So what we're looking at is electron affinity, band gap and ionisation energy for 12 films that contain oxygen, all calculated with PBE in GPAW.

```
crystal	crystal structure	film	electron affinity (eV)	band gap (eV)	ionisation energy (eV)
ZrTiPb2O6(010)	Amm2	8.0 Å	2.56	2.54	5.097
Si7S12O2(110)	–	14 Å, O at the surface	4.38	3.14	7.519
PbCO3(001)	Pnma	12.8 Å	2.68	3.25	5.928
ZrO2(010)	P2_1/c	5.2 Å	1.70	2.14	3.840
ScTaO4(001)	P2/c	7.7 Å	3.49	2.99	6.486
MgSnO3(0001)	–	10 Å, Mg at the surface	3.35	2.82	6.167
TiSnPb2O6(010)	Amm2	4.0 Å	3.68	1.50	5.175
Mg2Zn8S5O5(11-20)	–	8 Å, O at the surface	3.78	1.73	5.507
ZnSnO3(100)	C2/m	10.4 Å	5.14	1.61	6.749
Ti2N2O(010)	Cmc2_1	9.1 Å	2.75	1.95	4.703
Al2O3(010)	Pnnm	14.6 Å	4.17	3.25	7.418
Ta2O5(010)	–	13 Å, O at the surface	4.84	0.76	5.600
```

A crystal with a higher ionisation energy here usually also has a larger electron affinity, though it isn't a strict rule. If you compare PbCO3(001) with TiSnPb2O6(010), it goes against the trend. PbCO3(001) has the higher ionisation energy (5.928 eV against 5.175 eV), and still its electron affinity (2.68 eV) is smaller than that of TiSnPb2O6(010) (3.68 eV). Take the 3 crystals that contain titanium. Their mean ionisation energy is 4.992 eV. For the remaining crystals it's 6.135 eV.